Shown below are 7 crystals of space group P-3m1 with their density of states near the Fermi level, elastic constant C11, Fermi velocity and minimum optical phonon frequency. All values were calculated with LDA using SIESTA.

```
crystal  DOS within 0.2 eV of the Fermi level (states/eV per atom)  C11 (GPa)  mean Fermi velocity (×10⁵ m/s)  min. optical phonon at Γ (cm⁻¹)
TaVN2                                                          0.4     568.95                            3.02                           224.27
NbVN2                                                          0.4     538.21                            2.83                           249.22
PtPb2                                                          0.4      77.35                            9.94                            74.01
TiVN2                                                          0.8     536.28                            2.70                           250.71
ZrMoN2                                                         0.3     490.03                            3.65                           182.09
VWN2                                                           0.5     652.52                            5.18                           215.43
SiSn                                                           0.3      77.45                            4.52                            47.08
```

The highest minimum optical phonon frequency in the table belongs to TiVN2 (250.71 cm⁻¹), the lowest to SiSn (47.08 cm⁻¹). There is a tendency for the Fermi velocity to be lower where the minimum optical phonon frequency is higher. One counterexample is PtPb2, whose minimum optical phonon frequency of 74.01 cm⁻¹ is higher than that of SiSn (47.08 cm⁻¹), although its Fermi velocity, 9.94 ×10⁵ m/s, is higher than the 4.52 ×10⁵ m/s of SiSn. Of the crystals listed, 4 contain vanadium. Their mean minimum optical phonon frequency is 234.91 cm⁻¹, while that of the others is 101.06 cm⁻¹.